Data on crystals that contain aluminium: degree of spin polarisation near the Fermi level, net spin moment per atom and volume per atom

Below are the degree of spin polarisation near the Fermi level, net spin moment per atom and volume per atom of 7 crystals that contain aluminium. All values come from PBE calculations run in GPAW.

```
crystal            degree of spin polarisation (%)  net moment per atom (μB)  volume per atom (Å³)
AlFe3C (Pm-3m)                                61.3                     0.624                 10.70
TiAlCoPt (Pmmm)                               26.7                     0.234                 14.13
MnAlNiPd (P4mm)                               27.9                     1.058                 13.56
Al2CoNi (Heusler)                             20.3                     0.209                 11.97
MnAl2Fe (P4/mmm)                              75.0                     0.650                 12.46
AlCo2Ni (I4/mmm)                              69.1                     0.746                 11.47
AlCoNiRu (F-43m)                              10.0                     0.520                 12.34
```

Of all entries, TiAlCoPt has the largest volume per atom (14.13 Å³) and AlFe3C the smallest (10.70 Å³). The volume per atom and the degree of spin polarisation near the Fermi level show no clear relation in this table.